Values of lattice parameter a and minimum direct gap are given for 9 crystals with the half-Heusler structure. They were obtained from TPSS calculations run in VASP 6.6.1.

| crystal | a (Å) | minimum direct gap (eV) |
|---|---|---|
| LiZnN | 4.90 | 0.543 |
| LiZnP | 5.72 | 1.715 |
| VFeSb | 5.75 | 1.109 |
| TaFeSb | 5.91 | 1.573 |
| LiZnAs | 5.93 | 0.764 |
| TiPtGe | 5.96 | 1.773 |
| TaRuSb | 6.16 | 1.863 |
| NbRuSb | 6.17 | 1.470 |
| LiZnSb | 6.35 | 0.852 |

The lattice parameter a does not follow the minimum direct gap in any consistent way here. Crystals that contain antimony (5 in the table) average 6.07 Å in lattice parameter a, against 5.63 Å for the others.

Down the group, the lattice parameter a increases at each step: LiZnN 4.90 Å, LiZnP 5.72 Å, LiZnAs 5.93 Å, LiZnSb 6.35 Å. Of the crystals listed, LiZnSb has the largest lattice parameter a (6.35 Å) and LiZnN the smallest (4.90 Å).